## Calculated volume per atom and band gap of crystals of three elements

We calculated the volume per atom and band gap of 11 crystals of three elements with r2SCAN, using VASP 6.6.1, and collected the results in the table. The mean atomic mass column needs no calculation of the crystal. The formula fixes it.

| crystal | structure | volume per atom (Å³) | mean atomic mass (u) | band gap (eV) |
|---|---|---|---|---|
| CdPb5Te6 | C2/m | 33.8 | 159.5 | 0.57 |
| Hf2AlC | Imm2 | 15.5 | 99.0 | 0.00 |
| Hf3CN2 | Immm | 11.8 | 95.9 | 0.00 |
| Zr6NiGe2 | P-62m | 19.7 | 83.5 | 0.00 |
| LaAlSe3 | R-3c | 23.9 | 80.6 | 0.98 |
| Ga4SbAs3 | P-43m | 24.2 | 78.2 | 0.41 |
| TaNiSi2 | Pmn2_1 | 13.1 | 74.0 | 0.00 |
| AlGa4As5 | Imm2 | 22.8 | 68.0 | 1.23 |
| LaNbO4 | Cmmm | 14.8 | 49.3 | 2.42 |
| MgSnO2 | P4/nmm | 14.9 | 43.8 | 1.83 |
| Zr3SnO8 | I-42m | 11.4 | 43.4 | 4.40 |

In most cases a crystal with a higher mean atomic mass than another has a smaller band gap. One pair that goes against it is CdPb5Te6 (mean atomic mass 159.5 u, band gap 0.57 eV) and TaNiSi2 (mean atomic mass 74.0 u, band gap 0.00 eV). CdPb5Te6 has the higher mean atomic mass, yet its band gap is larger. Take the 3 crystals that contain oxygen. Their mean band gap is 2.88 eV, against 0.40 eV for the others.